Calculated density and minimum optical phonon frequency of crystals of four elements

Below are 9 crystals of four elements with their density and minimum optical phonon frequency, as calculated in VASP with rVV10.

| crystal | structure | density (g/cm³) | min. optical phonon at Γ (cm⁻¹) |
|---|---|---|---|
| H2SeC4N | P2_1/c | 2.44 | 35.18 |
| TiSnSe2S2 | P3m1 | 4.61 | 25.02 |
| GeSb2Te2S2 | R3m | 5.31 | 37.08 |
| Mo2TeSeS2 | P3m1 | 6.06 | 25.71 |
| Ge4TeSe2S | Pm | 4.89 | 20.64 |
| PbSb2Te2S2 | R-3m | 6.06 | 30.48 |
| Al4TeSeS2 | P3m1 | 3.09 | 22.64 |
| Ga4TeSeS2 | P3m1 | 4.48 | 21.14 |
| H4CN2O | P-42_1m | 1.43 | 33.17 |

The minimum optical phonon frequency ranges from 20.64 cm⁻¹ for Ge4TeSe2S up to 37.08 cm⁻¹ for GeSb2Te2S2. For these crystals, knowing the minimum optical phonon frequency tells you little about the density. Crystals that contain selenium (6 of them) have a mean minimum optical phonon frequency of 25.05 cm⁻¹, compared with 33.58 cm⁻¹ for the others.